**Crystals of space group Cm: band gap and effective electron mass**

Values of band gap and effective electron mass are given for 13 crystals of space group Cm. All were obtained from PBE calculations performed with VASP.

```
crystal,band gap (eV),electron mass (mₑ)
Al3GaIn2As6,0.5,0.043
Zn3HgTe2SeS,0.3,0.049
Ga3InP4,0.9,0.107
ScAl2In3N6,1.1,0.178
YScGa2N4,1.3,0.181
Zn3Ga2GeO8,0.9,0.186
CaZn5O6,1.1,0.201
ScInS3,1.1,0.232
YAl4GaN6,2.8,0.287
Lu2HfSiO7,4.4,0.446
SiGe2SnS5,0.6,0.653
Na2LiC3N3O3,4.5,0.666
La3ScO6,3.1,0.764
```

Crystals with a larger effective electron mass generally have a larger band gap as well. Contrary to this tendency, the band gap of SiGe2SnS5 (0.6 eV) is smaller than that of YScGa2N4 (1.3 eV), even though the effective electron mass of SiGe2SnS5 (0.653 mₑ) is larger than that of YScGa2N4 (0.181 mₑ).